## Computed effective hole mass and effective electron mass for crystals that contain tellurium

The following table contains the effective hole mass and effective electron mass of 13 crystals that contain tellurium. These values were obtained by calculation with LDA, run in SIESTA 5.4.2. These calculations were based on structures that had earlier been relaxed with PBE+D3(BJ). The column of mean atomic mass followed from the formula alone and was not part of the calculated results.

\begin{tabular}{lrrrr}
\hline
crystal & structure & hole mass (mₑ) & mean atomic mass (u) & electron mass (mₑ) \\
\hline
Al4TeSe2S & P3m1 & 0.307 & 53 & 0.454 \\
Al4Te2SeS & P3m1 & 0.334 & 59 & 0.447 \\
Mo2TeS3 & Imm2 & 2.348 & 69 & 0.617 \\
Ga6TeSe3S2 & Cm & 0.229 & 71 & 0.118 \\
Ga4TeSe2S & P3m1 & 0.273 & 75 & 0.093 \\
WMoTeS3 & P3m1 & 0.828 & 84 & 0.562 \\
Mo4Te3Se2S3 & Pm & 1.347 & 85 & 0.543 \\
Ga2TeSe & Cm & 0.282 & 87 & 0.165 \\
Ga3Te2Se & Cm & 0.275 & 91 & 0.194 \\
In4TeSeS2 & Cm & 0.130 & 91 & 0.076 \\
Mo2TeSe3 & P-3m1 & 1.004 & 93 & 0.665 \\
WMoTe2S2 & P3m1 & 0.823 & 100 & 0.480 \\
MoTeSe & P-6m2 & 0.793 & 101 & 0.734 \\
\hline
\end{tabular}

A larger effective hole mass was usually found in the crystals whose effective electron mass was larger. Compared with Mo4Te3Se2S3, MoTeSe had a larger effective electron mass, 0.734 mₑ against 0.543 mₑ, and yet a smaller effective hole mass, 0.793 mₑ against 1.347 mₑ, contrary to the tendency.